We run UPET 0.3.1 with PET-OMAD-S on 15 crystals that contain cobalt and report their calculated mean nearest-neighbour distance and density in the table. Unlike the other columns, the mean atomic mass depends only on the formula.

```
crystal             mean nearest-neighbour distance (Å)  density (g/cm³)  mean atomic mass (u)
Co4NiSi10 (R-3m)                                 2.2847              5.1                    38
Al2CoCu (Cmme)                                   2.4844              6.0                    44
TiGa5Co (P4/mmm)                                 2.5002              7.3                    65
HfCoNi2Si4 (Pm)                                  2.3060              7.5                    58
CoNiB2 (P2_1/m)                                  1.9423              7.5                    35
CoAgO2 (P6_3/mmc)                                1.9480              7.7                    50
CoNiSiGe (P2_1)                                  2.3258              7.9                    55
CoRuSi2 (P4/mmm)                                 2.4315              7.9                    54
Co2SiGe (P2_1)                                   2.3216              8.1                    55
Co2C (Pnnm)                                      1.8750              8.2                    43
ZnCo6GeC2 (P4/mmm)                               1.9819              8.6                    52
CoPtTe2 (R-3m)                                   2.5080              9.8                   127
CoAg2Sn (P4/nmm)                                 2.6825             10.2                    98
CoBi (NiAs type)                                 2.6379             12.4                   134
TaCo3 (Cu3Au type)                               2.5372             12.9                    89
```

CoAg2Sn shows the largest mean nearest-neighbour distance in the table (2.6825 Å), while Co2C shows the smallest (1.8750 Å). Crystals with a higher mean atomic mass mostly have a larger mean nearest-neighbour distance as well. An exception is HfCoNi2Si4, whose mean atomic mass of 58 u is higher than that of Al2CoCu (44 u), while its mean nearest-neighbour distance, 2.3060 Å, is smaller than that of Al2CoCu, 2.4844 Å. The calculations do not tell whether each of these crystals can actually be made. Some of them exist only on paper.